Computed density of states near the Fermi level and surface energy of selected films that contain ruthenium

For 8 films that contain ruthenium, density of states near the Fermi level and surface energy were computed at the PBEsol level using VASP 6.6.1 and are summarized in the table.

| crystal | crystal structure | film | DOS within 0.2 eV of the Fermi level (states/eV per atom) | surface energy (J/m²) |
|---|---|---|---|---|
| Hf2NiRu(110) | P4/mmm | 4.5 Å | 0.6 | 1.89 |
| LaMnRuSi2(100) | I-4m2 | 6.1 Å | 0.6 | 2.00 |
| Mn2PtRuP2(100) | Pmn2_1 | 3.6 Å | 0.7 | 1.89 |
| Ru2N(11-20) | R-3m | 4.1 Å | 1.1 | 2.08 |
| VRuSi(110) | half-Heusler | 10.0 Å | 1.1 | 2.06 |
| PtRu(100) | Pmn2_1 | 6.8 Å | 1.5 | 2.88 |
| NiRu(110) | P4/mmm | 7.2 Å | 1.7 | 2.96 |
| RhRu(11-20) | WC type | 5.4 Å | 1.8 | 3.37 |

A higher surface energy is mostly accompanied by a higher density of states near the Fermi level. For LaMnRuSi2(100) and Mn2PtRuP2(100) the trend does not hold: LaMnRuSi2(100) has the higher surface energy (2.00 J/m², 1.89 J/m² for Mn2PtRuP2(100)), and its density of states near the Fermi level of 0.6 states/eV per atom is lower than the 0.7 states/eV per atom of Mn2PtRuP2(100).